Calculated values of surface energy, mean nearest-neighbour distance and work function are given below for 10 films that contain ruthenium. All calculations used r2SCAN and were run in GPAW.

| crystal | crystal structure | film | surface energy (J/m²) | mean nearest-neighbour distance (Å) | work function (eV) |
|---|---|---|---|---|---|
| PtRu(110) | P4/mmm | 9.5 Å | 2.55 | 2.646 | 5.276 |
| RuB2(100) | Pmmn | 4.3 Å | 2.85 | 1.862 | 4.901 |
| PdRuGe2(010) | Pmn2_1 | 17.4 Å | 2.11 | 2.480 | 4.798 |
| TaVRu2(110) | P4/mmm | 8.3 Å | 2.80 | 2.571 | 4.748 |
| RuGe(110) | CsCl type | 8.5 Å | 1.38 | 2.558 | 4.734 |
| ZnRu2Ge(110) | P4/mmm | 8.4 Å | 1.75 | 2.544 | 4.690 |
| RuAs4(010) | P2_1/c | 5.1 Å | 0.84 | 2.415 | 4.676 |
| AlCuRu(110) | half-Heusler | 6.0 Å | 1.62 | 2.423 | 4.523 |
| Al4CuRu(11-20) | R-3m | 4.1 Å | 1.47 | 2.434 | 4.378 |
| In3Ru(001) | P4_2/mnm | 7.2 Å | 1.42 | 2.671 | 4.313 |

PtRu(110) shows the largest work function in the table, at 5.276 eV, whilst In3Ru(001) shows the smallest, at 4.313 eV. Crystals whose work function is larger mostly show a higher surface energy as well. Compare RuGe(110) with AlCuRu(110): work function 4.734 eV against 4.523 eV, surface energy 1.38 J/m² against 1.62 J/m². Here the larger work function comes with a lower surface energy, contrary to the tendency. ZnRu2Ge(110) and RuAs4(010) have nearly the same work function (4.690 eV and 4.676 eV) but clearly different surface energies (1.75 J/m² and 0.84 J/m²).